For 8 crystals that contain barium, the density and mean nearest-neighbour distance were calculated with PET-OMAD-S using UPET 0.3.1, and the results are given in the following table. The mean atomic mass given in the table was not a result of the calculations but followed from the chemical formula.

```
crystal	structure	mean atomic mass (u)	density (g/cm³)	mean nearest-neighbour distance (Å)
BaCaWMoO8	I-4	48.8	5.5	1.9175
Ba2ZrHfO6	Fm-3m	64.0	7.3	2.2512
BaSi2	C2/m	64.5	4.4	2.7390
Ba4Cl5F3	P-43m	65.3	3.9	2.9740
BaAgO2	Cmcm	69.3	6.5	2.1995
BaMo3Se3	P6_3/m	94.6	7.2	2.7329
BaZn	CsCl type	101.4	5.3	3.4612
BaLaCd4	F-43m	121.0	7.5	3.2136
```

The table showed a tendency for the mean atomic mass to be higher in crystals where the mean nearest-neighbour distance was larger. Compared with BaAgO2, BaSi2 had a larger mean nearest-neighbour distance, 2.7390 Å against 2.1995 Å, and yet a lower mean atomic mass, 64.5 u against 69.3 u, contrary to the tendency.

Of the crystals in the table, BaZn had the largest mean nearest-neighbour distance, at 3.4612 Å, and BaCaWMoO8 the smallest, at 1.9175 Å. With almost the same mean nearest-neighbour distance (2.7390 Å against 2.7329 Å), BaSi2 and BaMo3Se3 still differed markedly in mean atomic mass (64.5 u against 94.6 u).